Listed below are 9 point defects in crystals that contain germanium together with their change in volume per atom and distance to the site's neighbours, as obtained from calculations with CHGNet 0.3.0 in the chgnet package.

\begin{tabular}{lrrrr}
\hline
crystal & crystal structure & defect & change in volume (\%) & mean distance to neighbours (Å) \\
\hline
Ge2SiN4 & R3m & 12.5\% C & 1.669 & 1.9621 \\
Ti3TaSi3Ge & Pmm2 & 16.7\% Zr, −1.2\% biaxial strain in the (001) plane & 1.360 & 2.8945 \\
MgGeO3 & C2/c & 25\% Li & 0.404 & 2.1425 \\
Pt2Ge & P31m & Zn-doped, cell of 54 atoms & 0.381 & 2.6670 \\
Cu3Ge & P-6m2 & 16.7\% Fe & -0.005 & 2.6471 \\
SiGe2Sn & P6\_3mc & 12.5\% Nb, +0.8\% biaxial strain in the (0001) plane & -0.232 & 2.4956 \\
SiGe & zinc blende & 12.5\% As & -0.545 & 2.4330 \\
HfGe & P-3m1 & 5.56\% As & -1.822 & 2.5252 \\
SiGeN2O & P2\_1 & 25\% B & -5.328 & 1.5574 \\
\hline
\end{tabular}

The distance to the site's neighbours ranges from 1.5574 Å for SiGeN2O with 25% B to 2.8945 Å for Ti3TaSi3Ge with 16.7% Zr. No clear relation between distance to the site's neighbours and change in volume per atom can be seen in this table.